### Calculated mean nearest-neighbour distance and surface energy of films with (100) faces

For 10 films with (100) faces, the mean nearest-neighbour distance and surface energy were calculated in UPET 0.3.1 with PET-OMAD-S+D3(BJ), and the table collects the results.

| crystal | crystal structure | film | mean nearest-neighbour distance (Å) | surface energy (J/m²) |
|---|---|---|---|---|
| IrSbTe(100) | Pca2_1 | 6.4 Å | 2.58 | 1.64 |
| AlGaO3(100) | C2/m | 17.5 Å | 1.84 | 1.08 |
| Sc5AlN6(100) | C2/m | 4.7 Å | 2.09 | 3.72 |
| Na3VO4(100) | I-42m | 7.5 Å | 1.89 | 1.11 |
| Sr2MgWO6(100) | I4/m | 8.3 Å | 1.98 | 1.79 |
| HfO2(100) | Pca2_1 | 5.2 Å | 1.98 | 1.77 |
| CaTa2O6(100) | P4_2/mnm | 7.4 Å | 1.94 | 1.29 |
| Al2GaP3(100) | Imm2 | 7.7 Å | 2.32 | 1.26 |
| AlGa2P3(100) | I-4m2 | 3.9 Å | 2.29 | 1.03 |
| AlB2N3(100) | I-4m2 | 4.1 Å | 1.57 | 2.89 |

We saw no clear link between the mean nearest-neighbour distance and the surface energy of these crystals. For mean nearest-neighbour distance, the extremes were IrSbTe(100) at 2.58 Å and AlB2N3(100) at 1.57 Å.